For 13 crystals of space group Cmmm, the density of states near the Fermi level and mean nearest-neighbour distance were calculated with PBE, using VASP. The values are collected below.

| crystal | DOS within 0.2 eV of the Fermi level (states/eV per atom) | mean nearest-neighbour distance (Å) |
|---|---|---|
| Fe5Pt2Ru | 1.363 | 2.63 |
| GeSnTe4 | 0.904 | 2.87 |
| YOs2ReSi2 | 0.722 | 2.57 |
| CdCo4PbB4 | 0.646 | 2.10 |
| VWO4 | 0.442 | 1.97 |
| CaGe2 | 0.419 | 2.73 |
| BaHfInSi2 | 0.394 | 2.78 |
| TiNbAl6 | 0.321 | 2.71 |
| Al4NiCuIr2 | 0.319 | 2.55 |
| AlAg | 0.283 | 2.75 |
| BaCaAl8 | 0.261 | 2.81 |
| TaWSi4 | 0.238 | 2.66 |
| MoSiGe | 0.146 | 2.64 |

Knowing the mean nearest-neighbour distance of a crystal in this set says little about its density of states near the Fermi level. The density of states near the Fermi level is highest for Fe5Pt2Ru (1.363 states/eV per atom) and lowest for MoSiGe (0.146 states/eV per atom). For Fe5Pt2Ru the mean nearest-neighbour distance is 2.63 Å and the density of states near the Fermi level 1.363 states/eV per atom. For TaWSi4 the mean nearest-neighbour distance is about the same, 2.66 Å, but the density of states near the Fermi level is 0.238 states/eV per atom. Calculations of this kind do not show whether all of these crystals can be made. Some of them exist only on paper.